Table 1 lists the band gap, effective electron mass and volume per atom of 15 crystals that contain zirconium, calculated at the PBE level with ABINIT. It is common for band gaps from PBE to come out smaller than measured ones.

```
crystal        structure  band gap (eV)  electron mass (mₑ)  volume per atom (Å³)
NaZr2BiO6           C2/m          3.302               1.568                  17.3
Li2ZrTeO6             R3          2.712               0.791                  11.1
ZrSiO4             F-43m          4.907               0.672                  23.7
NaZr2BiO6           P4mm          2.756               1.021                  14.8
Zr3Si3N8              R3          2.452               0.967                  12.0
BaSrZrTiO6          Pmm2          2.438               0.669                  13.9
Zr2HfTiO8          I-42m          3.453               2.959                  11.2
ZrCoP       half-Heusler          1.286               2.593                  15.5
ZrO2            fluorite          3.294               0.826                  11.2
Sr2ZrHfO6           I4/m          3.853               0.672                  14.0
ZrGeO4            P4/nbm          3.499               1.146                  10.6
ZrCoAs      half-Heusler          1.212               2.370                  16.6
ZrGeO4              Cmmm          1.304               0.358                  11.4
Zr2GeO6               C2          4.504               0.702                  21.7
Zr2TiSnO8          I-4m2          3.357               0.783                  13.0
```

At 23.7 Å³, the volume per atom of ZrSiO4 is the largest in the table. That of ZrGeO4 (P4/nbm), 10.6 Å³, is the smallest. For these crystals, knowing the band gap gives little indication of the volume per atom. Although their band gaps are almost equal, 3.302 eV for NaZr2BiO6 (C2/m) and 3.294 eV for ZrO2, the volumes per atom differ markedly: 17.3 Å³ against 11.2 Å³.